## Minimum direct gaps for a set of crystals of two elements

The minimum direct gaps of 12 crystals of two elements were computed with GPAW, using PBEsol+D3(BJ), and are shown in the following table. All structures come from a preceding relaxation carried out with PBE. Mind that the mean atomic mass is not calculated here. It is fixed by the chemical formula.

```json
[
  {"crystal": "AlH3", "structure": "R-3c", "minimum direct gap (eV)": 2.11, "mean atomic mass (u)": 8},
  {"crystal": "CaO", "structure": "rock salt", "minimum direct gap (eV)": 3.98, "mean atomic mass (u)": 28},
  {"crystal": "SiS2", "structure": "I-42d", "minimum direct gap (eV)": 3.20, "mean atomic mass (u)": 31},
  {"crystal": "Ge3N4", "structure": "I-43d", "minimum direct gap (eV)": 1.63, "mean atomic mass (u)": 39},
  {"crystal": "BAs", "structure": "zinc blende", "minimum direct gap (eV)": 3.23, "mean atomic mass (u)": 43},
  {"crystal": "Ga2S3", "structure": "R-3c", "minimum direct gap (eV)": 0.43, "mean atomic mass (u)": 47},
  {"crystal": "Rb2S3", "structure": "Cmc2_1", "minimum direct gap (eV)": 1.29, "mean atomic mass (u)": 53},
  {"crystal": "ZnSe", "structure": "zinc blende", "minimum direct gap (eV)": 1.06, "mean atomic mass (u)": 72},
  {"crystal": "CdS", "structure": "rock salt", "minimum direct gap (eV)": 1.45, "mean atomic mass (u)": 72},
  {"crystal": "NaSb", "structure": "P2_1/c", "minimum direct gap (eV)": 0.57, "mean atomic mass (u)": 72},
  {"crystal": "Cs2S3", "structure": "Cmc2_1", "minimum direct gap (eV)": 1.33, "mean atomic mass (u)": 72},
  {"crystal": "SnSe2", "structure": "Fd-3m", "minimum direct gap (eV)": 0.48, "mean atomic mass (u)": 92}
]
```

- Crystals with a larger minimum direct gap mostly have a lower mean atomic mass.
- The tendency does not hold for CdS and Ga2S3. With 1.45 eV against 0.43 eV, CdS has the larger minimum direct gap, but with 72 u against 47 u, its mean atomic mass is higher.
- The largest minimum direct gap in the table belongs to CaO, at 3.98 eV. The smallest belongs to Ga2S3, at 0.43 eV.